## Crystals of space group Cmmm, calculated volume per atom and product of resistivity and mean free path

Values of volume per atom and product of resistivity and mean free path are given for 6 crystals of space group Cmmm. All were obtained from PBE calculations performed with VASP.

| crystal | volume per atom (Å³) | resistivity × mean free path (×10⁻¹⁶ Ω m²) |
|---|---|---|
| Al3Cu | 15.14 | 6.804 |
| Al3Ag | 16.81 | 7.056 |
| NbMo3 | 16.31 | 7.927 |
| Al3Ni | 14.26 | 8.926 |
| Al3Rh2Ir | 13.58 | 18.331 |
| Mn2AlB2 | 9.06 | 19.477 |

The table shows a tendency for the volume per atom and the product of resistivity and mean free path to vary in opposite directions. Contrary to this tendency, the product of resistivity and mean free path of Al3Ag (7.056 ×10⁻¹⁶ Ω m²) is larger than that of Al3Cu (6.804 ×10⁻¹⁶ Ω m²), even though the volume per atom of Al3Ag (16.81 Å³) is larger than that of Al3Cu (15.14 Å³). The product of resistivity and mean free path ranges from 6.804 ×10⁻¹⁶ Ω m² for Al3Cu to 19.477 ×10⁻¹⁶ Ω m² for Mn2AlB2.